# Point defects in crystals that contain germanium and their calculated change in volume per atom, gap between filled and empty levels and distance to the site's neighbours

The following table gives the calculated change in volume per atom, gap between filled and empty levels and distance to the site's neighbours for each of 8 point defects in crystals that contain germanium. All values were obtained with r2SCAN+rVV10 in the unnamed code.

| crystal | crystal structure | defect | change in volume (%) | gap between filled and empty levels (eV) | mean distance to neighbours (Å) |
|---|---|---|---|---|---|
| GeSn | wurtzite | 5.56% P | 0.153 | 0.000 | 2.632 |
| PdGeS3 | C2/m | 25% Pt | 0.154 | 1.310 | 2.327 |
| GeO2 | rutile | 6.25% Pb | 2.922 | 2.114 | 2.082 |
| Ge | P4_32_12 | Ni-doped, cell of 48 atoms | -0.812 | 0.107 | 2.339 |
| GeSb2Te2Se2 | R3m | P-doped, cell of 28 atoms | -1.696 | 0.000 | 2.880 |
| CuIrGeS4 | Imma | Si-doped, cell of 28 atoms | -1.093 | 0.850 | 2.333 |
| GeS | Pnma | Bi-doped, cell of 32 atoms | 0.327 | 0.000 | 2.721 |
| GeSb2Te4 | R3m | P-doped, cell of 28 atoms | -2.851 | 0.000 | 2.638 |

A larger gap between filled and empty levels is generally accompanied by a smaller distance to the site's neighbours in this table.